Band gap, electron affinity and ionisation energy of sheets that contain indium

The table holds calculated band gap, electron affinity and ionisation energy for 7 sheets that contain indium. The method was HSE06@PBE, and the program was GPAW. The atomic positions and cells had already been relaxed with PBEsol.

\begin{tabular}{lrrr}
\hline
crystal & band gap (eV) & electron affinity (eV) & ionisation energy (eV) \\
\hline
InBr & 2.942 & 2.41 & 5.348 \\
In4Br3Cl & 2.776 & 2.39 & 5.163 \\
AlIn2Se3 & 2.755 & 3.64 & 6.399 \\
In3Se2S & 2.559 & 3.99 & 6.551 \\
InI & 2.542 & 2.48 & 5.023 \\
MgIn2Se4 & 1.657 & 4.19 & 5.842 \\
In4Se5S & 1.042 & 5.61 & 6.648 \\
\hline
\end{tabular}

InBr has the largest band gap in the table, 2.942 eV. The smallest band gap belongs to In4Se5S, with 1.042 eV. There is a trend. A larger band gap tends to go with a smaller electron affinity.

Compare InBr and In4Br3Cl. The band gap is larger for InBr, 2.942 eV against 2.776 eV. Still, the electron affinity of InBr is larger, 2.41 eV against 2.39 eV. In3Se2S and InI have nearly the same band gap, 2.559 eV and 2.542 eV. Their electron affinity differs clearly: 3.99 eV against 2.48 eV. Split the table in two. The 4 crystals that contain selenium have a mean band gap of 2.003 eV. The rest have 2.753 eV.